Computed effective electron mass and effective hole mass for crystals that contain silicon

We calculated the effective electron mass and effective hole mass of 6 crystals that contain silicon with PBEsol, using PySCF, and collected the results in this table.

| crystal | structure | electron mass (mₑ) | hole mass (mₑ) |
|---|---|---|---|
| HfSiC2 | P6_3mc | 0.30 | 0.37 |
| SiC | zinc blende | 0.27 | 0.50 |
| SiGe5C6 | P31m | 0.32 | 0.51 |
| SiC | P6_3mc | 0.35 | 0.63 |
| TiSiC2 | P6_3mc | 0.34 | 0.65 |
| Si2GeN4 | R3m | 0.36 | 0.83 |

Crystals with a larger effective electron mass tend to have a larger effective hole mass as well. Compare HfSiC2 with SiC (zinc blende). Although the effective electron mass of HfSiC2 is larger (0.30 mₑ against 0.27 mₑ), its effective hole mass is smaller, at 0.37 mₑ against 0.50 mₑ.